For this exercise I calculated the densities of states near the Fermi level of 9 crystals that contain gold with LDA, running GPAW, and collected the results in the table below. I took crystal structures that had already been relaxed with r2SCAN. I did not calculate the mean atomic mass. It comes directly from the chemical formula.

| crystal | mean atomic mass (u) | DOS within 0.2 eV of the Fermi level (states/eV per atom) |
|---|---|---|
| AgAuO2 (R-3m) | 84.21 | 0.46 |
| ScAuSi (P-6m2) | 90.00 | 0.42 |
| MgGaAu (P-62m) | 97.00 | 0.29 |
| Ca2Au2Pb (P4/mbm) | 136.26 | 0.42 |
| AgAuI2 (I4/mcm) | 139.66 | 0.68 |
| AuSnSb (Pmn2_1) | 145.81 | 0.39 |
| Ag5Au4 (I4/mmm) | 147.47 | 0.27 |
| AuSn2Pb2 (Ccc2) | 169.76 | 0.52 |
| InAu3 (Fm-3m) | 176.43 | 0.30 |

The density of states near the Fermi level ranges from 0.27 states/eV per atom for Ag5Au4 up to 0.68 states/eV per atom for AgAuI2. The mean atomic mass and density of states near the Fermi level columns show no clear relation to each other.